This entry collects ionisation energy, electron affinity and band gap of 7 films with (010) faces. We calculated everything with HSE06, using Quantum ESPRESSO 7.5. Structures come from an earlier relaxation with r2SCAN.

```
crystal       crystal structure    film  ionisation energy (eV)  electron affinity (eV)  band gap (eV)
Sr2PdO3(010)               Immm   6.0 Å                    3.95                     3.5          0.455
La3SiI5(010)                P-1   8.7 Å                    4.22                     3.2          0.998
TiO2(010)                  Pbca   9.2 Å                    9.03                     4.9          4.102
NaHS(010)                P2_1/m   9.0 Å                    6.14                     1.9          4.210
TiSiO4(010)              Pmc2_1  15.3 Å                    7.58                     2.9          4.717
YScO3(010)               P2_1/m   3.7 Å                    6.19                     1.4          4.750
CsCN(010)                  Amm2  11.5 Å                    6.78                     0.8          5.956
```

Roughly speaking, electron affinity runs against band gap: a larger band gap mostly goes with a smaller electron affinity. Not every pair follows it. For TiO2(010) the band gap is 4.102 eV and for Sr2PdO3(010) it is 0.455 eV, but the electron affinity of TiO2(010) (4.9 eV) is larger than that of Sr2PdO3(010) (3.5 eV). On average, the electron affinity is 3.2 eV for the 4 crystals that contain oxygen and 2.0 eV for the others.